For 9 point defects in crystals that contain gallium, the change in volume per atom and distance to the site's neighbours were calculated with r2SCAN, using the unnamed code, and are collected in the table below.

```
crystal,crystal structure,defect,change in volume (%),mean distance to neighbours (Å)
GaP,zinc blende,6.25% Se,1.831,2.60
Ga2BiSb,R3m,25% Te,1.255,2.78
Ga3InSb4,R3m,"Hg-doped, cell of 32 atoms",0.814,2.76
AlGa7Pt4,P-43m,"Cd-doped, cell of 48 atoms",0.754,2.73
GaCuHg2Se4,I-42m,"Cd-doped, cell of 32 atoms",-0.117,2.65
Mg2GaCuSe4,I-42m,"S-doped, cell of 40 atoms",-0.754,2.39
AlGa3PN3,Cm,8.33% Zn,-0.811,2.11
GaCuO2,Pna2_1,12.5% Al,-0.833,1.77
GaSb,zinc blende,"B-doped, cell of 32 atoms",-2.727,2.36
```

The change in volume per atom mostly follows the distance to the site's neighbours: crystals with a larger distance to the site's neighbours generally show a larger change in volume per atom. An exception can be seen in Hg-doped Ga3InSb4 and GaP with 6.25% Se. With a distance to the site's neighbours of 2.76 Å against 2.60 Å, Hg-doped Ga3InSb4 has the larger distance to the site's neighbours, and still its change in volume per atom is smaller: 0.814 % against 1.831 % for GaP with 6.25% Se.